Listed below are 9 films that contain selenium with their surface energy, band gap, electron affinity and mean nearest-neighbour distance, all calculated in SIESTA 5.4.2 with AM05.

| crystal | crystal structure | film | surface energy (J/m²) | band gap (eV) | electron affinity (eV) | mean nearest-neighbour distance (Å) |
|---|---|---|---|---|---|---|
| SrMgTeSe(11-20) | R3m | 8.7 Å | 0.51 | 1.934 | 2.42 | 2.759 |
| CdHgTeSe(11-20) | R3m | 6.7 Å | 0.25 | 1.238 | 3.92 | 2.669 |
| Cd3TeSeS(010) | Cm | 8.7 Å | 0.27 | 1.676 | 3.99 | 2.578 |
| Na4SeS(101) | P4/mmm | 11.5 Å | 0.24 | 2.424 | 1.30 | 2.856 |
| ZnCd2SeS2(11-20) | P3m1 | 8.3 Å | 0.40 | 1.976 | 3.86 | 2.420 |
| MgCd2HgSe4(010) | Cm | 4.3 Å | 0.26 | 2.168 | 3.70 | 2.578 |
| MgZnSe2(10-10) | P6_3mc | 10.8 Å | 0.47 | 1.864 | 3.93 | 2.466 |
| NaBiSeS(11-20) | R3m | 6.1 Å | 0.64 | 0.687 | 3.72 | 2.721 |
| Cd2SeS(11-20) | R3m | 4.2 Å | 0.28 | 2.267 | 3.63 | 2.506 |

In most cases, a crystal with a larger electron affinity has a smaller band gap. MgZnSe2(10-10) has a larger electron affinity than NaBiSeS(11-20) (3.93 eV against 3.72 eV). Its band gap, at 1.864 eV, is nevertheless larger than the 0.687 eV of NaBiSeS(11-20). A further exception: MgCd2HgSe4(010) has a larger electron affinity than SrMgTeSe(11-20) (3.70 eV against 2.42 eV), while the band gap of MgCd2HgSe4(010) (2.168 eV) is larger than that of SrMgTeSe(11-20) (1.934 eV).